## Calculated lattice parameter a and shear modulus for crystals of space group P-43m that contain germanium

The table lists lattice parameter a and shear modulus for 10 crystals of space group P-43m that contain germanium, calculated with SevenNet-l3i5 in SevenNet.

| crystal | a (Å) | shear modulus (GPa) |
|---|---|---|
| Si4GeC3 | 4.688 | 74 |
| Si4Ge3C | 5.311 | 37 |
| V4Co4Si3Ge | 5.467 | 39 |
| Si7Ge | 5.500 | 46 |
| V4Co4SiGe3 | 5.515 | 30 |
| Mn8Ru4Si3Ge | 5.824 | 42 |
| Pt4Si5Ge3 | 5.862 | 13 |
| Mn8Ru4SiGe3 | 5.879 | 38 |
| Pt4Si3Ge5 | 5.925 | 10 |
| Ca4Mg3Ge4Pb | 6.839 | 19 |

A higher shear modulus generally goes with a smaller lattice parameter a in this set. Against this tendency, Mn8Ru4Si3Ge has a higher shear modulus than Si4Ge3C (42 GPa against 37 GPa) and still a larger lattice parameter a (5.824 Å against 5.311 Å). Likewise, Mn8Ru4SiGe3 combines a higher shear modulus than V4Co4SiGe3 (38 GPa versus 30 GPa) with a larger lattice parameter a (5.879 Å versus 5.515 Å). Of the crystals listed, Ca4Mg3Ge4Pb has the largest lattice parameter a (6.839 Å) and Si4GeC3 the smallest lattice parameter a (4.688 Å).